**Calculated values of net spin moment per atom and density of states near the Fermi level for films with (10-10) faces**

Calculations with LDA in GPAW supply the net spin moment per atom and density of states near the Fermi level of 6 films with (10-10) faces, and the table collects the results. The structures used here were not relaxed with the same method but had been relaxed beforehand with PBE.

| crystal | crystal structure | film | net moment per atom (μB) | DOS within 0.2 eV of the Fermi level (states/eV per atom) |
|---|---|---|---|---|
| FeSe(10-10) | wurtzite | 13.5 Å | 1.17 | 1.22 |
| FeGe(10-10) | P6/mmm | 15.7 Å | 0.69 | 0.95 |
| Fe3Si2Pb(10-10) | – | 7 Å, Pb at the surface | 0.56 | 1.16 |
| Fe3Si2Ge(10-10) | – | 7 Å, Ge at the surface | 0.38 | 1.09 |
| TiNb3C2(10-10) | – | 11 Å, Ti at the surface | 0.10 | 0.83 |
| VP(10-10) | NiAs type | 10.9 Å | 0.00 | 0.94 |

A general trend links the two properties, in that a larger net spin moment per atom usually comes with a higher density of states near the Fermi level. Compare FeGe(10-10) with Fe3Si2Pb(10-10): FeGe(10-10) has the larger net spin moment per atom, 0.69 μB against 0.56 μB, while its density of states near the Fermi level of 0.95 states/eV per atom is lower than the 1.16 states/eV per atom of Fe3Si2Pb(10-10). Of all the crystals in the table, FeSe(10-10) has the largest net spin moment per atom, at 1.17 μB, whereas VP(10-10) has the smallest net spin moment per atom, at 0.00 μB.